Crystals that contain indium compared by Poisson's ratio, shear modulus, transverse speed of sound and mean nearest-neighbour distance

For 11 crystals that contain indium we calculated Poisson's ratio, shear modulus, transverse speed of sound and mean nearest-neighbour distance with PET-OMat-S+D3(BJ), using UPET 0.3.1, and collected the results in the table.

| crystal | structure | Poisson's ratio | shear modulus (GPa) | transverse speed of sound (km/s) | mean nearest-neighbour distance (Å) |
|---|---|---|---|---|---|
| YSc2InN4 | Pmm2 | 0.232 | 119.1 | 4.5 | 2.2647 |
| SrAlInS4 | Ama2 | 0.251 | 22.9 | 2.5 | 2.4037 |
| AlGa3In2N6 | P31m | 0.268 | 87.1 | 3.8 | 1.9555 |
| Y2In3N5 | R-3m | 0.272 | 88.9 | 3.5 | 2.3716 |
| Al3GaIn2N6 | Cm | 0.272 | 89.4 | 4.1 | 1.9416 |
| Al4GaInSb2As4 | Cm | 0.276 | 32.5 | 2.7 | 2.5031 |
| AlGaInSb3 | Pm | 0.285 | 23.9 | 2.1 | 2.6858 |
| In5As3P2 | C2 | 0.290 | 27.9 | 2.3 | 2.5831 |
| In5AsP4 | Imm2 | 0.294 | 29.5 | 2.5 | 2.5590 |
| AlInBi2 | P-4m2 | 0.308 | 16.9 | 1.6 | 2.8101 |
| InSb | zinc blende | 0.357 | 12.3 | 1.5 | 2.8380 |

Crystals with a larger mean nearest-neighbour distance mostly have a higher Poisson's ratio as well. Compare SrAlInS4 with Al3GaIn2N6. With 2.4037 Å, SrAlInS4 has a larger mean nearest-neighbour distance than Al3GaIn2N6 (1.9416 Å), and still its Poisson's ratio of 0.251 is lower than that of Al3GaIn2N6, which is 0.272. Likewise, AlGaInSb3 has a larger mean nearest-neighbour distance than In5AsP4 (2.6858 Å and 2.5590 Å), but the Poisson's ratio of AlGaInSb3 is lower, at 0.285 for AlGaInSb3 against 0.294 for In5AsP4. Of all entries, InSb has the highest Poisson's ratio (0.357) and YSc2InN4 the lowest Poisson's ratio (0.232).